## Crystals with the rutile structure that contain oxygen and their calculated lattice parameter c and volume per atom

For 14 crystals with the rutile structure that contain oxygen, I calculated the lattice parameter c and volume per atom with PET-MAD-S 1.6, using UPET. The values are collected below.

| crystal | c (Å) | volume per atom (Å³) |
|---|---|---|
| IrO2 | 3.17 | 10.643 |
| WO2 | 2.69 | 10.995 |
| Na2O | 3.64 | 16.316 |
| HfO2 | 3.23 | 12.526 |
| VO2 | 2.75 | 9.595 |
| PbO2 | 3.40 | 14.171 |
| Rb2O | 4.41 | 30.049 |
| TaO2 | 2.86 | 11.672 |
| SnO2 | 3.21 | 12.083 |
| RhO2 | 3.08 | 10.379 |
| NbO2 | 2.91 | 11.792 |
| Li2O | 3.06 | 9.349 |
| K2O | 4.23 | 25.485 |
| OsO2 | 3.17 | 10.630 |

As a rule, though not without exceptions, a larger lattice parameter c goes together with a larger volume per atom in this table. Compare Li2O with WO2. The lattice parameter c is 3.06 Å for Li2O and 2.69 Å for WO2, so it is larger for Li2O, yet the volume per atom of Li2O, 9.349 Å³, is smaller than the 10.995 Å³ of WO2.